### Density and mean nearest-neighbour distance across a set of crystals of space group Pm-3m

We calculated the density and mean nearest-neighbour distance of 7 crystals of space group Pm-3m with PBEsol, running the calculations in the unnamed plane-wave code. The table gathers the results. The mean atomic mass was not calculated in the usual sense. You can get it from the formula alone.

| crystal | density (g/cm³) | mean atomic mass (u) | mean nearest-neighbour distance (Å) |
|---|---|---|---|
| Mg4Te3Se | 4.74 | 70 | 2.903 |
| Zr4BN3 | 7.04 | 52 | 2.309 |
| Cr3CuC | 7.16 | 46 | 2.043 |
| TiNb3C4 | 7.22 | 47 | 2.208 |
| Co3InN | 9.31 | 61 | 2.053 |
| Lu4Bi3P | 10.54 | 170 | 2.990 |
| Ta3NbC4 | 12.95 | 85 | 2.221 |

The largest mean nearest-neighbour distance belongs to Lu4Bi3P (2.990 Å), the smallest to Cr3CuC (2.043 Å). A crystal with a larger mean nearest-neighbour distance will, more often than not, also have a higher mean atomic mass. Not every pair follows this rule. Mg4Te3Se has a larger mean nearest-neighbour distance than Ta3NbC4 (2.903 Å against 2.221 Å), yet its mean atomic mass is lower: 70 u against 85 u.